The table lists the change in volume per atom and distance to the site's neighbours of 12 indium-doped crystals that contain oxygen, calculated with MACE-MPA-0 in MACE.

```
crystal    crystal structure                      defect  change in volume (%)  mean distance to neighbours (Å)
BiVO4                 I4_1/a  In-doped, cell of 24 atoms                  −3.3                             2.36
ZrTiPb2O6               P4mm  In-doped, cell of 40 atoms                  −0.7                             2.30
Ba2TaGaO6              Fm-3m  In-doped, cell of 40 atoms                  −0.6                             2.90
ScTaPb2O6               Amm2  In-doped, cell of 40 atoms                  −0.1                             2.28
Ba2ZrHfO6             P4/mmm  In-doped, cell of 40 atoms                   0.8                             2.19
ZnAl2O4                 Cmcm  In-doped, cell of 42 atoms                   1.4                             2.22
TiSi2O6                 C222  In-doped, cell of 36 atoms                   1.9                             2.03
AlGaO3                   R3c  In-doped, cell of 40 atoms                   1.9                             2.16
MgZn2O3                   Cm  In-doped, cell of 36 atoms                   2.1                             2.09
MgMoO4                  C2/m  In-doped, cell of 24 atoms                   3.2                             2.18
LaTaSi2O8              I-4m2  In-doped, cell of 36 atoms                   7.1                             2.12
BeTeO4                   I-4  In-doped, cell of 30 atoms                  12.5                             2.07
```

Crystals with a larger change in volume per atom tend to have a smaller distance to the site's neighbours. The tendency does not hold for In-doped LaTaSi2O8 and In-doped TiSi2O6. The change in volume per atom of In-doped LaTaSi2O8 is larger, 7.1 % against 1.9 %, but its distance to the site's neighbours, 2.12 Å, is larger than that of In-doped TiSi2O6, 2.03 Å.